Calculations with PBE+D3 in CP2K yielded the minimum direct gap and effective electron mass of 7 crystals that contain tin, which are listed below. All structures used here were relaxed beforehand with PBE.

| crystal | minimum direct gap (eV) | electron mass (mₑ) |
|---|---|---|
| MgSnO3 (R32) | 2.173 | 0.25 |
| SnO2 (P6_222) | 1.872 | 0.35 |
| SiGe3Sn2N8 (C2) | 1.271 | 0.18 |
| ZnSnO3 (R32) | 1.149 | 0.17 |
| Ge2SnN4 (P2_1/m) | 0.981 | 0.17 |
| CdSnO3 (R32) | 0.564 | 0.13 |
| ZnHgSnTe3 (P3m1) | 0.425 | 0.12 |

The largest minimum direct gap in the table is that of MgSnO3, at 2.173 eV, whereas ZnHgSnTe3, at 0.425 eV, has the smallest. There is a tendency for the minimum direct gap to increase along with the effective electron mass: crystals with a larger effective electron mass mostly have a larger minimum direct gap.

An exception is SnO2: its effective electron mass (0.35 mₑ) is larger than that of MgSnO3 (0.25 mₑ), yet its minimum direct gap (1.872 eV) is smaller than that of MgSnO3 (2.173 eV). Separating the 4 crystals that contain oxygen from the others gives mean values of the minimum direct gap of 1.440 eV and 0.892 eV, respectively.